Results for crystals that contain manganese: net spin moments per atom

Below are 9 crystals that contain manganese with their net spin moments per atom, as calculated in VASP 6.6.1 with r2SCAN. The structures used here come from an earlier relaxation with PBE+U. Unlike the other columns, the mean atomic mass needs no calculation beyond the formula.

| crystal | structure | mean atomic mass (u) | net moment per atom (μB) |
|---|---|---|---|
| MnPbO4 | P2_1/c | 54.4 | 0.2 |
| BaLu2MnF10 | I4/mmm | 52.3 | 0.4 |
| BaLuMn4O7 | Cc | 49.5 | 0.1 |
| Rb4MnCd3F12 | R-3m | 48.1 | 0.2 |
| Sr3MnInO6 | C2/c | 48.1 | 0.4 |
| Mn5In3O14 | P31m | 38.3 | 0.7 |
| RbMnF4 | P2_1/c | 36.1 | 0.7 |
| K2MnGe2O6 | C222_1 | 34.0 | 0.5 |
| Mn2Co2OF6 | Fd-3m | 32.5 | 1.5 |

There is a rough trend that the net spin moment per atom is smaller where the mean atomic mass is higher. BaLu2MnF10 and Rb4MnCd3F12 do not follow this. The mean atomic mass of BaLu2MnF10 is higher (52.3 u versus 48.1 u), but its net spin moment per atom of 0.4 μB is larger than the 0.2 μB of Rb4MnCd3F12. The largest net spin moment per atom in the table belongs to Mn2Co2OF6 (1.5 μB), the smallest net spin moment per atom to BaLuMn4O7 (0.1 μB).